**Crystals of space group C2/m compared by density, formation energy and volume per atom**

Values: density, formation energy and volume per atom of 17 crystals of space group C2/m, obtained from PET-OMAD-S calculations run in UPET. The column of mean atomic mass is taken from the formula alone.

```
crystal     density (g/cm³)  formation energy (eV/atom)  mean atomic mass (u)  volume per atom (Å³)
SiGePb2                7.01                       0.304                   129                 30.51
HfPbH6                 9.47                       0.027                    49                  8.59
Al2Ga                  4.16                       0.016                    41                 16.46
NbW2Mo                14.45                      -0.041                   139                 15.99
GaInAs2                6.74                      -0.050                    84                 20.58
MgGeC2N4               3.05                      -0.211                    22                 12.04
Ca6GaAu                3.32                      -0.269                    63                 31.74
TiAl6Mo                4.20                      -0.352                    38                 15.10
TaIr5                 21.78                      -0.363                   190                 14.51
K2Ag4S3                5.08                      -0.500                    67                 21.99
NbVC2                  7.02                      -0.531                    42                  9.92
BaHgPb                 9.36                      -0.561                   182                 32.25
Sc3AlIn2N6             5.88                      -1.113                    40                 11.20
Sc2AlGaN4              5.04                      -1.389                    30                 10.00
Y2AlN3                 5.37                      -1.427                    41                 12.72
Y6AlGaN8               5.98                      -1.504                    46                 12.89
ZrTaN2                11.32                      -1.631                    75                 11.01
```

Crystals with a higher density mostly have a higher mean atomic mass as well. Sc3AlIn2N6 goes against this: its density is higher than that of Ca6GaAu (5.88 g/cm³ against 3.32 g/cm³), yet its mean atomic mass is lower (40 u against 63 u). Ca6GaAu is less dense than Sc3AlIn2N6 although its atoms are heavier, because they take up more room: 31.74 Å³ per atom against 11.20 Å³. HfPbH6 and GaInAs2 form one more exception, as HfPbH6 has the higher density of the two (9.47 g/cm³ and 6.74 g/cm³) but a lower mean atomic mass (49 u and 84 u). Volume per atom is 20.58 Å³ for GaInAs2 and 8.59 Å³ for HfPbH6. This difference is why GaInAs2 is less dense despite its heavier atoms. The density is highest for TaIr5, at 21.78 g/cm³, and lowest for MgGeC2N4, at 3.05 g/cm³. The density hardly separates SiGePb2 (7.01 g/cm³) from NbVC2 (7.02 g/cm³), but the mean atomic mass does: 129 u against 42 u.